The table below lists the mean nearest-neighbour distance and minimum direct gap of 17 crystals that contain silicon, calculated with r2SCAN in the unnamed plane-wave code. The mean atomic mass in the table is not a calculated result but follows directly from the chemical formula.

```
crystal       structure  mean atomic mass (u)  mean nearest-neighbour distance (Å)  minimum direct gap (eV)
Al2SiO5             P-1                    20                                 1.72                     6.74
Al2SiO5            Cmcm                    20                                 1.77                     6.58
SiO2             P6_322                    20                                 1.61                     6.22
HfSiN2O              Cc                    50                                 1.72                     4.16
HfSi3O8            C2/m                    33                                 1.80                     4.12
MgGa2SiN4         I-42m                    31                                 1.84                     3.54
Si5GeC6            P3m1                    24                                 1.89                     3.52
HfSiGe2O8            Pm                    40                                 1.86                     2.52
TiSi3O8            Immm                    22                                 1.78                     2.25
Si7PbC8              Pm                    31                                 1.90                     1.31
LuSiO              R-3m                    73                                 2.26                     1.28
TiSiC2               Cm                    25                                 1.92                     1.23
Ca3SiS             P3m1                    36                                 2.89                     1.08
Cs3La3Si2Br4         Cc                    99                                 3.14                     0.88
Si4GeC              P-1                    33                                 2.00                     0.84
CdCuAgSiTe4         I-4                   103                                 2.62                     0.62
WSiGe2O8           C2/m                    40                                 1.84                     0.22
```

The minimum direct gap and the mean nearest-neighbour distance broadly move in opposite directions: crystals with a larger minimum direct gap mostly show a smaller mean nearest-neighbour distance. LuSiO and WSiGe2O8 go against this tendency. LuSiO has the larger minimum direct gap (1.28 eV against 0.22 eV), yet its mean nearest-neighbour distance is larger (2.26 Å against 1.84 Å). The mean minimum direct gap is 3.79 eV among the 9 crystals that contain oxygen and 1.63 eV among the rest. Whether each of these crystals can be made is not something this type of calculation can establish, and some exist only on paper.